Computed ionisation energy, electron affinity and band gap for a set of films with (010) faces

The following table contains calculated ionisation energy, electron affinity and band gap for 9 films with (010) faces. All calculations used PBE0@PBE and were run in GPAW 26.7.0. All calculations used structures that had been relaxed beforehand with PBEsol.

```
crystal	crystal structure	film	ionisation energy (eV)	electron affinity (eV)	band gap (eV)
ZrS2(010)	P2_1/c	9.5 Å	5.0	2.533	2.43
MgZnO2(010)	Cm	6.5 Å	7.6	2.932	4.64
GaAlAs2(010)	Pmc2_1	6.9 Å	5.9	3.166	2.73
AlGaB2N4(010)	Cm	4.2 Å	6.7	3.176	3.50
Ga2Se3(010)	Cc	5.8 Å	6.5	3.513	2.99
Ta2O5(010)	Cmmm	13.0 Å	7.2	3.757	3.45
Al3AsP2(010)	Imm2	17.6 Å	6.3	4.043	2.26
GaInN2(010)	Cm	8.4 Å	6.6	4.154	2.41
SiGeO4(010)	Pc	15.3 Å	8.4	4.216	4.22
```

Across the table, the band gap is largest for MgZnO2(010) (4.64 eV) and smallest for Al3AsP2(010) (2.26 eV). As a rule, though not in every case, the band gap is larger for crystals whose ionisation energy is higher. Al3AsP2(010) and ZrS2(010) depart from this trend: Al3AsP2(010) has the higher ionisation energy (6.3 eV against 5.0 eV), yet its band gap is smaller (2.26 eV against 2.43 eV).